For 10 point defects in crystals that contain molybdenum, the distance to the site's neighbours, maximum atomic spin moment and gap between filled and empty levels were computed at the r2SCAN level with VASP. The values are given in the table.

<table>
<tr><th>crystal</th><th>crystal structure</th><th>defect</th><th>mean distance to neighbours (Å)</th><th>max. spin moment of an atom (μB)</th><th>gap between filled and empty levels (eV)</th></tr>
<tr><td>MoSe2</td><td>–</td><td>25% Fe, sheet</td><td>2.48</td><td>2.60</td><td>0.05</td></tr>
<tr><td>Sr2NiMoO6</td><td>I4/m</td><td>16.7% N</td><td>1.84</td><td>0.94</td><td>0.00</td></tr>
<tr><td>W2Mo2Se3S5</td><td>–</td><td>11.1% I, sheet</td><td>2.90</td><td>0.70</td><td>0.53</td></tr>
<tr><td>Re2MoSe4</td><td>P1</td><td>Ru-doped, cell of 28 atoms</td><td>2.61</td><td>0.52</td><td>0.27</td></tr>
<tr><td>MoSi2</td><td>P6_222</td><td>Mn-doped, cell of 27 atoms</td><td>2.57</td><td>1.69</td><td>0.00</td></tr>
<tr><td>MoSeS</td><td>–</td><td>12.5% Cl, sheet</td><td>2.58</td><td>0.69</td><td>0.33</td></tr>
<tr><td>MgZnMo2O8</td><td>P2</td><td>V-doped, cell of 24 atoms</td><td>1.79</td><td>0.24</td><td>0.00</td></tr>
<tr><td>NiMoO4</td><td>P2/c</td><td>F-doped, cell of 24 atoms</td><td>2.08</td><td>1.61</td><td>0.00</td></tr>
<tr><td>K2MoO4</td><td>C2/m</td><td>Sr-doped, cell of 28 atoms</td><td>2.57</td><td>0.63</td><td>0.26</td></tr>
<tr><td>W2MoSe2S4</td><td>–</td><td>16.7% Fe, sheet</td><td>2.31</td><td>1.55</td><td>0.25</td></tr>
</table>

For Ru-doped Re2MoSe4 and Mn-doped MoSi2, the distance to the site's neighbours was almost equal (2.61 Å against 2.57 Å), whereas the gap between filled and empty levels differed clearly (0.27 eV against 0.00 eV). Crystals with a larger distance to the site's neighbours mostly showed a larger gap between filled and empty levels as well.

Against this tendency, the distance to the site's neighbours of Mn-doped MoSi2 (2.57 Å) exceeded that of W2MoSe2S4 with 16.7% Fe (2.31 Å), while the gap between filled and empty levels of Mn-doped MoSi2, at 0.00 eV, was smaller than that of W2MoSe2S4 with 16.7% Fe, at 0.25 eV. The 3 crystals that contain sulfur had a mean gap between filled and empty levels of 0.37 eV, compared with 0.08 eV for the others.